# Substitution energy and maximum gap near the Fermi level of antimony-doped crystals

This table covers 6 antimony-doped crystals. Its columns give the substitution energy and maximum gap near the Fermi level. The numbers come from LDA calculations run in SIESTA.

| crystal | crystal structure | defect | substitution energy (eV) | max. gap near the Fermi level (eV) |
|---|---|---|---|---|
| CaMg2Bi2 | P-3m1 | Sb-doped, cell of 30 atoms | -0.38 | 0.690 |
| Mg4TeSe3 | P-43m | Sb-doped, cell of 32 atoms | 3.27 | 1.312 |
| W2Te3Se | P3m1 | Sb-doped, cell of 24 atoms | 1.08 | 0.408 |
| SiGeSn2O8 | C2/m | Sb-doped, cell of 36 atoms | 2.14 | 1.015 |
| SiC | zinc blende | Sb-doped, cell of 54 atoms | 4.29 | 1.298 |
| MgZnSi2O6 | R3 | Sb-doped, cell of 40 atoms | 7.21 | 2.651 |

The maximum gap near the Fermi level is largest for Sb-doped MgZnSi2O6. Its value is 2.651 eV. The maximum gap near the Fermi level is smallest for Sb-doped W2Te3Se. Its value is 0.408 eV. There is a tendency in the table. Crystals with a higher substitution energy generally show a larger maximum gap near the Fermi level. It holds for most crystals, but not necessarily for all. The trend has exceptions, and Sb-doped W2Te3Se and Sb-doped CaMg2Bi2 are one example. Sb-doped W2Te3Se has a higher substitution energy than Sb-doped CaMg2Bi2 (1.08 eV versus -0.38 eV). Still, the maximum gap near the Fermi level of Sb-doped W2Te3Se is smaller (0.408 eV versus 0.690 eV). Take the 3 crystals that contain silicon. Their maximum gap near the Fermi level averages 1.655 eV. The other crystals average 0.803 eV.

We treat only neutral defects. The defect energies are given for exchange of atoms with the pure elements.